**Computed defect formation energy, density of states near the Fermi level, outward shift of the neighbours and maximum shift of a host atom for point defects in crystals that contain lutetium**

Table 1 lists the defect formation energy, density of states near the Fermi level, outward shift of the neighbours and maximum shift of a host atom of 6 point defects in crystals that contain lutetium, calculated at the PBEsol level with the unnamed plane-wave code.

| crystal | crystal structure | defect | defect formation energy (eV) | DOS within 0.4 eV of the Fermi level (states/eV per atom) | mean outward shift of neighbours (Å) | max. shift of a host atom (Å) |
|---|---|---|---|---|---|---|
| Ba2LuCu3O6 | P4/mmm | O vacancy (5-fold site), cell of 47 atoms | 4.2 | 0.2 | -0.1 | 0.1 |
| LuYB4C4 | P4/m | C vacancy, cell of 39 atoms | 3.3 | 0.2 | 0.1 | 0.5 |
| LuInPd | P-62m | Pd-on-Lu antisite, cell of 27 atoms | 1.5 | 0.6 | -0.1 | 0.4 |
| Lu2AlGaB8 | Amm2 | Lu vacancy, cell of 23 atoms | 4.2 | 0.1 | 0.0 | 0.2 |
| LuRu3C | Cmmm | Lu-on-Ru antisite (site 1 of 2), +2.4% biaxial strain in the (110) plane, cell of 30 atoms | 0.2 | 0.7 | 0.2 | 0.2 |
| ThLuAl6 | P-6m2 | Lu-on-Al antisite (12-fold site), cell of 24 atoms | 1.0 | 0.4 | 0.0 | 0.2 |

The density of states near the Fermi level ranges from 0.1 states/eV per atom for the Lu vacancy in Lu2AlGaB8 to 0.7 states/eV per atom for the Lu-on-Ru antisite in LuRu3C. There is a clear tendency for the defect formation energy to be lower in crystals whose density of states near the Fermi level is higher. One departure from this trend involves the Pd-on-Lu antisite in LuInPd and the Lu-on-Al antisite in ThLuAl6: although the density of states near the Fermi level of the Pd-on-Lu antisite in LuInPd is higher (0.6 states/eV per atom versus 0.4 states/eV per atom), its defect formation energy, 1.5 eV, is higher than that of the Lu-on-Al antisite in ThLuAl6, 1.0 eV. For the neutral defects studied, energies are given relative to the pure elements, with which atoms are exchanged.